RPBE calculations in SIESTA give the longitudinal speed of sound, Fermi velocity and Debye temperature shown below for 21 crystals of two elements.

```
crystal,longitudinal speed of sound (km/s),mean Fermi velocity (×10⁵ m/s),elastic Debye temperature (K)
AlCo (CsCl type),7.14,3.0,604
AlRu (CsCl type),6.57,5.3,510
NiSi2 (fluorite),6.50,7.1,439
FeCo (CsCl type),5.94,3.9,478
HfN (rock salt),5.89,10.6,485
WS3 (ReO3 type),5.78,4.9,345
HfN (WC type),5.59,3.3,457
HfN (NiAs type),5.59,5.0,447
RhW (P4/mmm),5.56,7.2,414
HfN (zinc blende),5.34,7.4,379
AlIr (CsCl type),5.16,3.8,367
WC (zinc blende),4.94,4.4,219
HfN (wurtzite),4.77,4.1,281
ScAg (CsCl type),4.55,4.2,290
ZrW (Cmmm),4.40,4.9,252
ScCd (CsCl type),4.37,3.4,285
HfAs (rock salt),4.37,8.0,283
CoAg (WC type),4.29,3.5,288
ZrTa (Cmmm),4.01,4.0,211
GaAs (rock salt),3.94,8.8,225
MgPb3 (P-6m2),2.21,10.7,96
```

Where the longitudinal speed of sound is higher, the Debye temperature is usually higher too. This does not hold for WC and CoAg. Although WC has the higher longitudinal speed of sound (4.94 km/s against 4.29 km/s), its Debye temperature of 219 K is lower than the 288 K of CoAg. The longitudinal speed of sound spans from 2.21 km/s for MgPb3 to 7.14 km/s for AlCo. Averaged over the 3 crystals that contain aluminium, the longitudinal speed of sound is 6.29 km/s. For the rest it is 4.89 km/s.